Maximum gap near the Fermi level and change in volume per atom for point defects in crystals that contain hydrogen

Below are 15 point defects in crystals that contain hydrogen with their maximum gap near the Fermi level and change in volume per atom. All values come from PBEsol calculations run in the unnamed code.

| crystal | crystal structure | defect | max. gap near the Fermi level (eV) | change in volume (%) |
|---|---|---|---|---|
| PH4F | P6_3mc | Se-doped, cell of 36 atoms | 4.03 | 7.72 |
| Na2H6SeSO10 | P1 | Hg-doped, cell of 40 atoms | 2.25 | 4.83 |
| Cd2H2BrClO2 | P3m1 | Se-doped, cell of 32 atoms | 0.89 | 0.07 |
| KHF2 | I4/mcm | Cl-doped, cell of 32 atoms | 5.86 | 5.31 |
| Zn2PHO5 | P-1 | Al-doped, cell of 36 atoms | 3.37 | 1.42 |
| LiHS | Ama2 | Zn-doped, cell of 48 atoms | 3.09 | −1.51 |
| NaHO | P2_1/m | 12.5% Ba | 1.99 | 41.42 |
| KPH2O4 | Fdd2 | As-doped, cell of 32 atoms | 4.86 | 2.11 |
| CsHClF | Ima2 | Se-doped, cell of 32 atoms | 2.95 | 0.03 |
| CsPH2O4 | P2_1 | 25% Sn | 3.61 | 8.43 |
| Li4HN | I4_1/a | Si-doped, cell of 60 atoms | 0.93 | 5.42 |
| ZnH4SeN2 | P2_1 | Cu-doped, cell of 32 atoms | 1.99 | −1.49 |
| MgH2SeO5 | C2/c | Ga-doped, cell of 36 atoms | 2.97 | 0.19 |
| LiH3C3N3ClO3 | R3m | Br-doped, cell of 56 atoms | 4.59 | 1.83 |
| CdHClO | P6_3mc | P-doped, cell of 32 atoms | 1.45 | 5.85 |

The maximum gap near the Fermi level varies without a clear pattern when the crystals are ordered by change in volume per atom.